Here are 10 crystals of space group P4/mmm that contain sulfur together with their band gap and lattice parameter a. These values are calculated, not measured: the method is AM05, and the program is VASP. Unlike the other columns, the mean atomic mass was not calculated with the method above but worked out from the formula.

| crystal | mean atomic mass (u) | band gap (eV) | a (Å) |
|---|---|---|---|
| NaLiSc2S4 | 31.01 | 0.000 | 5.301 |
| SrMgS2 | 44.01 | 1.617 | 4.018 |
| HfGeSO2 | 63.04 | 0.557 | 3.993 |
| Ge2SeS | 64.07 | 0.000 | 3.861 |
| HfSnSO2 | 72.25 | 0.664 | 4.058 |
| NaBiS2 | 74.02 | 0.000 | 4.048 |
| Ga2TeS | 74.78 | 0.000 | 3.920 |
| Cd2SeS | 83.96 | 0.000 | 3.912 |
| Sn2SeS | 87.11 | 0.000 | 4.146 |
| HfPbSO2 | 89.95 | 1.373 | 4.086 |

Of all the crystals listed, NaLiSc2S4 has the largest lattice parameter a, 5.301 Å, while Ge2SeS has the smallest, 3.861 Å. There is no obvious tendency linking band gap and lattice parameter a among these crystals. Now follow one element down its group in the periodic table: HfGeSO2 3.993 Å, HfSnSO2 4.058 Å, HfPbSO2 4.086 Å. The lattice parameter a rises at each step.